The table gives calculated density and volume per atom for 9 crystals of space group P4/mmm. The calculations were done in MACE at the MACE-MPA-0 level. Unlike the other columns, the mean atomic mass is taken from the formula and not from the calculations.

| crystal | mean atomic mass (u) | density (g/cm³) | volume per atom (Å³) |
|---|---|---|---|
| Ce3SnO8 | 55.59 | 7.071 | 13.054 |
| Mg6AgAu | 56.33 | 4.737 | 19.749 |
| MnZn4Ni3 | 61.57 | 8.217 | 12.442 |
| Li2Hf2O5 | 50.09 | 6.082 | 13.677 |
| Ca3GaN3 | 33.14 | 3.337 | 16.490 |
| Sr2TiVO6 | 37.00 | 5.057 | 12.151 |
| AlCoNi6 | 54.76 | 8.158 | 11.146 |
| Hf3TiO8 | 59.28 | 9.340 | 10.539 |
| CoRu | 80.00 | 10.713 | 12.400 |

Crystals with a larger volume per atom mostly have a lower density. This does not hold for Ce3SnO8 and Sr2TiVO6, though: the volume per atom of Ce3SnO8 is larger (13.054 Å³ compared with 12.151 Å³), yet its density is higher than that of Sr2TiVO6 (7.071 g/cm³ compared with 5.057 g/cm³). Why is Ce3SnO8 denser than Sr2TiVO6 when its atoms have more room? Its mean atomic mass of 55.59 u is larger than the 37.00 u of Sr2TiVO6, and that is enough to outweigh the larger volume per atom. Of all the crystals in the table, Mg6AgAu has the largest volume per atom (19.749 Å³) and Hf3TiO8 the smallest (10.539 Å³).